This table holds calculated change in volume per atom and distance to the site's neighbours for 20 point defects in crystals that contain indium. The method was PET-OMat-S, and the program UPET.

```
crystal,crystal structure,defect,change in volume (%),mean distance to neighbours (Å)
Ga3InN4,Amm2,"16.7% Pb, −0.5% biaxial strain in the (010) plane",4.00,2.22
AlIn4P5,R3m,20% Ge,3.56,2.62
Al2Ga3InSb6,P3m1,"Pb-doped, cell of 36 atoms",2.08,2.97
GaInN2,Cm,11.1% Cd,1.96,2.25
AlInSbAs,Pm,"Sn-doped, cell of 32 atoms",1.86,2.79
In7Au4Sn,P-43m,"Pb-doped, cell of 24 atoms",1.70,2.98
Sc4InN5,R-3m,8.33% Ca,1.61,2.39
InCuO2,P6_3/mmc,"Cd-doped, cell of 32 atoms",1.60,2.13
YGa3In2N6,P3m1,16.7% C,1.26,2.15
In2Ni,I4/mcm,"Co-doped, cell of 24 atoms",0.68,2.73
GaInSe3,R3c,12.5% Ge,0.54,2.74
In6As3P2N,P3m1,11.1% Ge,0.01,2.63
In2AsP,Cm,"Cd-doped, cell of 24 atoms",-0.21,2.61
InSb,wurtzite,"Ge-doped, cell of 36 atoms",-0.43,2.76
Sc2Al2InN5,R-3m,16.7% Mg,-0.57,2.23
Sc2GaInO6,R3,"Al-doped, cell of 40 atoms",-0.86,1.98
Ga3In3As5P,Pmm2,"Si-doped, cell of 24 atoms",-2.04,2.40
Al2In2BiP3,Pm,"Si-doped, cell of 32 atoms",-2.25,2.49
GaIn2BiP2,P3m1,"Si-doped, cell of 24 atoms",-3.57,2.47
In5CuSe8,F-43m,"Co-doped, cell of 28 atoms",-3.71,2.47
```

In this table the change in volume per atom and the distance to the site's neighbours show no clear relation. Of all entries, Ga3InN4 with 16.7% Pb has the largest change in volume per atom (4.00 %) and Co-doped In5CuSe8 the smallest (−3.71 %).